The Young's modulus and density of states near the Fermi level of 12 crystals of space group P4/mmm that contain cobalt follow. They were calculated with VASP, using PBE.

| crystal | Young's modulus (GPa) | DOS within 0.2 eV of the Fermi level (states/eV per atom) |
|---|---|---|
| CoNiSi4 | 194.0 | 0.19 |
| AlCo2Mo | 324.3 | 0.51 |
| CdCo2Si | 196.9 | 0.62 |
| TiNbAl5Co | 191.6 | 0.68 |
| TiAl5CoW | 177.0 | 0.71 |
| TaCo2Ir | 381.1 | 0.84 |
| CoRu2W | 409.6 | 0.86 |
| CoRu2Mo | 396.8 | 0.89 |
| Fe2Co2NiPt | 185.3 | 0.89 |
| TaCo2Ru | 328.1 | 1.07 |
| TaCoRu2 | 322.2 | 1.16 |
| CoAu | 142.4 | 1.20 |

The highest Young's modulus belongs to CoRu2W, at 409.6 GPa. The lowest Young's modulus belongs to CoAu, at 142.4 GPa. Sorting by Young's modulus gives no clear order in the density of states near the Fermi level. The mean Young's modulus is 364.2 GPa for the 4 crystals that contain ruthenium, and 224.1 GPa for the rest. The Young's modulus is almost equal for AlCo2Mo (324.3 GPa) and TaCoRu2 (322.2 GPa). The density of states near the Fermi level is not: 0.51 states/eV per atom against 1.16 states/eV per atom.